## Table of density of states near the Fermi level, change in volume per atom and distance to the site's neighbours for point defects in crystals that contain germanium

Below are 17 point defects in crystals that contain germanium. For each, the density of states near the Fermi level, change in volume per atom and distance to the site's neighbours were calculated with PBEsol, using VASP 6.6.1.

| crystal | crystal structure | defect | DOS within 0.4 eV of the Fermi level (states/eV per atom) | change in volume (%) | mean distance to neighbours (Å) |
|---|---|---|---|---|---|
| LaCo2Ge2 | I4/mmm | 25% Bi | 0.83 | 8.04 | 2.5642 |
| ZrNiSiGe | Pm | 25% Sb | 0.55 | 4.46 | 2.5632 |
| GeSb2Te4 | R-3m | P-doped, cell of 28 atoms | 0.47 | -2.11 | 2.8529 |
| ZrTiSiGe | Pm | 25% Al | 0.42 | 1.37 | 2.7082 |
| Zn2AuPtGe2 | R3m | Si-doped, cell of 24 atoms | 0.37 | -0.77 | 2.7871 |
| SiGeSn2 | P3m1 | 25% Bi | 0.36 | 4.05 | 2.9363 |
| YAl2Ge2 | P-3m1 | Ga-doped, cell of 30 atoms | 0.29 | 0.06 | 2.5150 |
| NiPdSiGe | Pmm2 | 12.5% Sn | 0.29 | 1.64 | 2.6891 |
| PdPt3Si3Ge | Pm | 16.7% Al | 0.24 | 0.30 | 2.6490 |
| PdPt3Si2Ge2 | Pm | 25% Ga | 0.24 | -0.60 | 2.6386 |
| Mg2ZnSi2GeP6 | Cm | 5.56% S | 0.23 | -0.10 | 2.3715 |
| WMoSi3Ge | Cm | 25% As | 0.18 | 0.24 | 2.6624 |
| Si3GeC2 | Cm | P-doped, cell of 24 atoms | 0.18 | -0.29 | 1.8571 |
| Si2GeC | R3m | Mg-doped, cell of 28 atoms | 0.17 | -3.91 | 2.5791 |
| Si3Ge4Sn3C2 | Pmm2 | 12.5% As | 0.17 | 0.39 | 2.5216 |
| Si2Ge3Sn2C | Pm | 25% Sb | 0.14 | 0.65 | 2.3203 |
| Si5GeC4 | Imm2 | 25% B | 0.09 | 3.76 | 2.0107 |

For these crystals, the change in volume per atom and the density of states near the Fermi level appear to be unrelated. The change in volume per atom reaches its maximum for LaCo2Ge2 with 25% Bi and its minimum for Mg-doped Si2GeC. The two values are 8.04 % and -3.91 %.